**Computed outward shift of the neighbours and maximum shift of a host atom for point defects in crystals that contain nickel**

Calculations with MEAM, carried out in LAMMPS, provided the outward shift of the neighbours and maximum shift of a host atom of the 9 point defects in crystals that contain nickel given in the table.

| crystal | crystal structure | defect | mean outward shift of neighbours (Å) | max. shift of a host atom (Å) |
|---|---|---|---|---|
| Ti2Ni | antifluorite | Ti vacancy, cell of 23 atoms | 0.173 | 0.451 |
| Al5Ni2 | C2/m | Al vacancy (next to 8 Al and 5 Ni), cell of 27 atoms | -0.031 | 0.406 |
| Fe3Co2Ni | P4/mmm | Fe vacancy (next to 8 Co and 6 Fe), cell of 23 atoms | -0.052 | 0.108 |
| Ni3Pt | Cu3Au type | Ni vacancy, cell of 31 atoms | 0.001 | 0.043 |
| NiPt | P4/mmm | Pt-on-Ni antisite, cell of 32 atoms | 0.033 | 0.043 |
| Mn3Co2Ni7 | P2/m | Ni vacancy (site 5 of 5), cell of 23 atoms | 0.011 | 0.038 |
| NiPt3 | Cu3Au type | Pt-on-Ni antisite, cell of 32 atoms | 0.028 | 0.028 |
| MnCoNi6 | P4/mmm | Ni-on-Mn antisite, cell of 32 atoms | -0.014 | 0.015 |
| NiCu3 | Cmmm | Cu-on-Ni antisite, cell of 32 atoms | 0.008 | 0.009 |

No clear relation between the outward shift of the neighbours and the maximum shift of a host atom is apparent in this table.